# Point defects in crystals that contain germanium and their calculated defect formation energy, maximum shift of a host atom and outward shift of the neighbours

For 9 point defects in crystals that contain germanium, the defect formation energy, maximum shift of a host atom and outward shift of the neighbours were obtained from SevenNet-0 calculations in SevenNet 0.13.0 and are collected in the following table.

```
crystal,crystal structure,defect,defect formation energy (eV),max. shift of a host atom (Å),mean outward shift of neighbours (Å)
SiGeSn2O8,Cmm2,"Sn vacancy (site 1 of 2), cell of 23 atoms",10.21,0.121,0.063
SrLi2HfGe2,P-62m,"Ge-on-Li antisite, cell of 36 atoms",0.18,0.131,0.043
Si2GeSn3,P3m1,"Ge-on-Sn antisite (next to 3 Si and 1 Sn), cell of 24 atoms",-0.15,0.175,-0.137
Zr2SiGeO8,I-4,"Zr vacancy (site 1 of 2), cell of 23 atoms",15.99,0.279,0.137
Mg4SiGeO8,P3m1,"Si-on-Mg antisite (site 1 of 2), cell of 28 atoms",5.08,0.301,0.116
Al4GeO8,C2/m,"Al vacancy (4-fold site), cell of 25 atoms",11.61,0.302,0.206
SiGe7Sn2,Cm,"Sn vacancy (next to 3 Ge and 1 Si), cell of 29 atoms",1.30,0.505,-0.409
Na6GeSe,P-6m2,"Na vacancy (3-fold site), cell of 23 atoms",-0.04,0.642,-0.075
SiGe5Sn2,R3m,"Ge vacancy (site 1 of 5), cell of 31 atoms",-0.21,2.069,-0.549
```

A tendency for the outward shift of the neighbours to be larger in crystals whose defect formation energy is higher can be seen in the table. An exception is found for the Sn vacancy in SiGe7Sn2 and the Na vacancy in Na6GeSe. The defect formation energy of the Sn vacancy in SiGe7Sn2 is higher (1.30 eV against −0.04 eV), yet its outward shift of the neighbours is smaller (−0.409 Å against −0.075 Å).